Values for change in volume per atom and distance to the site's neighbours of 9 point defects in crystals that contain zinc come from PBE calculations run in VASP 6.6.1.

| crystal | crystal structure | defect | change in volume (%) | mean distance to neighbours (Å) |
|---|---|---|---|---|
| Cu2ZnSnSe4 | I-4 | Mn-doped, cell of 32 atoms | 1.6 | 2.5221 |
| ZnHgTeS | R3m | In-doped, cell of 28 atoms | 1.1 | 2.6397 |
| ZnAlInS4 | R3m | Sn-doped, cell of 28 atoms | 0.8 | 2.7392 |
| MgZn2O3 | P6_3mc | Ga-doped, cell of 36 atoms | 0.6 | 1.9148 |
| Zn3CdO4 | P3m1 | 16.7% Al | 0.0 | 1.8966 |
| ZnCd3Te2Se2 | P3m1 | Al-doped, cell of 32 atoms | -0.4 | 2.6679 |
| TiZn | CsCl type | Mo-doped, cell of 32 atoms | -0.5 | 2.7481 |
| Zn2Cd3Hg2Te7 | R3m | 14.3% Sb | -0.7 | 2.8552 |
| ZnSnTe2 | Pm | 12.5% Ag | -3.4 | 3.3229 |

Crystals with a larger change in volume per atom mostly have a smaller distance to the site's neighbours. Compare In-doped ZnHgTeS and Zn3CdO4 with 16.7% Al: the change in volume per atom of In-doped ZnHgTeS is larger (1.1 % against 0.0 %), while its distance to the site's neighbours is larger (2.6397 Å against 1.8966 Å). ZnSnTe2 with 12.5% Ag tops the table in distance to the site's neighbours with 3.3229 Å, while Zn3CdO4 with 16.7% Al sits at the bottom with 1.8966 Å.